For each of 7 films that contain fluorine, the table gives the minimum direct gap, ionisation energy and electron affinity, computed with r2SCAN using the GPAW 26.7.0 code. The structures used here come from an earlier relaxation with PBEsol, a different method from the one used for the values.

```
crystal         crystal structure                              film  minimum direct gap (eV)  ionisation energy (eV)  electron affinity (eV)
Si4F(111)                       –  13 Å, H-capped, F at the surface                     1.75                    6.74                   5.722
Cs2PdF6(110)                Fm-3m                             6.3 Å                     2.87                    7.54                   4.670
K2AgF3(110)                     –           11 Å, Ag at the surface                     2.94                    6.50                   4.022
ZnCdF4(100)                  Cmmm                            13.9 Å                     3.14                    8.71                   5.567
PbF2(111)                fluorite                            17.0 Å                     4.73                    6.76                   2.139
K2NaF3(110)                     –           11 Å, Na at the surface                     5.49                    6.63                   1.137
Li2HfF6(10-10)              P-31m                            12.9 Å                     8.36                    9.27                   0.911
```

The minimum direct gap and the electron affinity pull in opposite directions for most of these crystals, a larger minimum direct gap generally coming with a smaller electron affinity. The trend is not without exceptions. The minimum direct gap of ZnCdF4(100) is larger than that of Cs2PdF6(110), 3.14 eV compared with 2.87 eV, but the electron affinity of ZnCdF4(100) is larger: 5.567 eV against 4.670 eV. The minimum direct gap spans the range from 1.75 eV for Si4F(111) to 8.36 eV for Li2HfF6(10-10).